Table of mean nearest-neighbour distance and band gap, films that contain chlorine

For 14 films that contain chlorine, mean nearest-neighbour distance and band gap were computed. The method was r2SCAN, and the program was VASP. The table shows the results.

| crystal | crystal structure | film | mean nearest-neighbour distance (Å) | band gap (eV) |
|---|---|---|---|---|
| CsCl(110) | CsCl type | 11.2 Å | 3.5424 | 5.1 |
| TlCl(001) | rock salt | 9.5 Å | 3.1384 | 3.1 |
| K5Br2Cl3(100) | C2/m | 19.9 Å | 3.1100 | 4.4 |
| K2PbPCl(100) | Cmmm | 9.8 Å | 2.9158 | 0.0 |
| CaCl2(111) | fluorite | 7.6 Å | 2.8982 | 5.9 |
| PbCl2(010) | Pnma | 6.7 Å | 2.8108 | 3.2 |
| InCl(001) | Cmcm | 9.0 Å | 2.8011 | 2.2 |
| CsICl2(10-10) | R-3m | 7.2 Å | 2.7966 | 2.5 |
| AgCl(001) | rock salt | 16.3 Å | 2.7487 | 1.5 |
| Rb2CuBr2Cl2(001) | Cmce | 3.6 Å | 2.5809 | 1.2 |
| YClO(100) | P4/nmm | 9.7 Å | 2.4307 | 4.9 |
| LiCl(110) | rock salt | 3.6 Å | 2.2929 | 6.0 |
| KClO3(11-20) | R3m | 5.7 Å | 1.7364 | 6.2 |
| ZrBN2Cl(100) | I-4m2 | 3.9 Å | 1.6463 | 3.1 |

CsCl(110) has the largest mean nearest-neighbour distance in the table, 3.5424 Å. The smallest mean nearest-neighbour distance belongs to ZrBN2Cl(100), with 1.6463 Å. The mean nearest-neighbour distance and the band gap show no clear relation in this table. Compare K2PbPCl(100) and CaCl2(111). The mean nearest-neighbour distance is 2.9158 Å and 2.8982 Å, nearly equal. The band gap is 0.0 eV and 5.9 eV, clearly different.